Table of heat capacity at 300 K, isotopically pure lattice thermal conductivity at 300 K and elastic constant C11 for crystals that contain lanthanum

This table gives 9 crystals that contain lanthanum with their heat capacity at 300 K, isotopically pure lattice thermal conductivity at 300 K and elastic constant C11, calculated in Quantum ESPRESSO with PBEsol.

| crystal | isobaric heat capacity at 300 K (J/(K·mol of atoms)) | lattice thermal conductivity at 300 K, single isotopes (W/(m K)) | C11 (GPa) |
|---|---|---|---|
| La2S3 (P-3m1) | 23.66 | 2.72 | 104 |
| RbLaS2 (R-3m) | 24.24 | 3.09 | 80 |
| RbLaO2 (R-3m) | 23.07 | 4.51 | 158 |
| KLaO2 (R-3m) | 22.87 | 4.78 | 167 |
| LaOF (R-3m) | 22.14 | 6.90 | 195 |
| LaScO3 (P-6m2) | 20.92 | 9.96 | 157 |
| La2SeO2 (P-3m1) | 22.62 | 10.77 | 162 |
| La2SO2 (P-3m1) | 22.26 | 11.44 | 177 |
| LaCuO2 (R-3m) | 20.98 | 13.66 | 166 |

On the whole, heat capacity at 300 K runs against isotopically pure lattice thermal conductivity at 300 K: the higher the isotopically pure lattice thermal conductivity at 300 K, the lower the heat capacity at 300 K, with exceptions. La2SeO2 and LaOF go against this: La2SeO2 has the higher isotopically pure lattice thermal conductivity at 300 K (10.77 W/(m K) against 6.90 W/(m K)) but the higher heat capacity at 300 K (22.62 J/(K·mol of atoms) against 22.14 J/(K·mol of atoms)). La2SO2 and LaScO3 give another counterexample. The isotopically pure lattice thermal conductivity at 300 K of La2SO2, 11.44 W/(m K), is higher than the 9.96 W/(m K) of LaScO3, while the heat capacity at 300 K of La2SO2, 22.26 J/(K·mol of atoms), is higher than the 20.92 J/(K·mol of atoms) of LaScO3.